GPAW calculations at the PBEsol level gave the band gap and electron affinity of 11 films that contain gallium shown in the table.

| crystal | crystal structure | film | band gap (eV) | electron affinity (eV) |
|---|---|---|---|---|
| GaAs(110) | zinc blende | 6.0 Å | 0.2 | 4.856 |
| GaP(110) | zinc blende | 5.8 Å | 0.3 | 5.056 |
| GaInTeS(100) | Pmn2_1 | 8.2 Å | 0.5 | 4.944 |
| Al2GaInSb4(010) | Cm | 11.0 Å | 0.5 | 4.226 |
| Ga3SbAs2(010) | Imm2 | 12.4 Å | 0.5 | 4.059 |
| GaAlAs2(110) | I-42d | 14.0 Å | 0.7 | 4.431 |
| GaInAs2(11-20) | P3m1 | 10.3 Å | 0.9 | 4.078 |
| Al2Ga3As5(010) | Cm | 8.1 Å | 1.0 | 4.174 |
| Ga2InAs3(11-20) | P3m1 | 8.2 Å | 1.0 | 3.977 |
| Al3Ga2Sb5(11-20) | R3m | 4.3 Å | 1.3 | 3.780 |
| LiGaS2(100) | Pmn2_1 | 13.3 Å | 2.2 | 3.832 |

- The electron affinity ranges from 3.780 eV for Al3Ga2Sb5(11-20) to 5.056 eV for GaP(110).
- For most crystals in the table, a larger electron affinity corresponds to a smaller band gap.
- GaAlAs2(110) has a larger electron affinity than Ga3SbAs2(010) (4.431 eV against 4.059 eV), but its band gap is larger (0.7 eV against 0.5 eV).
- For the 3 crystals that contain antimony, the mean electron affinity is 4.022 eV. The rest have a mean of 4.418 eV.